Band gaps in crystals that contain zinc

We calculated the band gaps of 10 crystals that contain zinc. The method was r2SCAN. The program was GPAW. The results are collected in the table below. All structures had been relaxed in advance. That relaxation used PBE+D3(BJ), a different method. One column is different from the others. The mean atomic mass comes from the formula, not from the calculations.

| crystal | structure | band gap (eV) | mean atomic mass (u) |
|---|---|---|---|
| ZnCdCl4 | P2/m | 4.33 | 53.3 |
| ZnSiN2 | P-6m2 | 0.00 | 30.4 |
| ZnSnN2 | P-6m2 | 0.00 | 53.0 |
| CaZnCl4 | P2/m | 4.38 | 41.2 |
| Zn2PI | P3m1 | 1.25 | 72.2 |
| ZnSnSe2 | R3m | 0.66 | 85.5 |
| ZnSnO2 | P4mm | 1.72 | 54.0 |
| Zn3In2Te6 | P3m1 | 0.00 | 108.3 |
| ZnGeN2 | P-6m2 | 0.00 | 41.5 |
| Zn3In2S6 | P3m1 | 0.37 | 56.2 |

A similar mean atomic mass does not mean a similar band gap. ZnCdCl4 has 53.3 u and ZnSnO2 has 54.0 u. Yet their band gap values are 4.33 eV and 1.72 eV. We looked for a connection between the mean atomic mass and the band gap. In this table, none is clearly visible. The table contains 3 crystals that contain nitrogen. For these, the mean band gap comes to 0.00 eV. For all others it comes to 1.82 eV.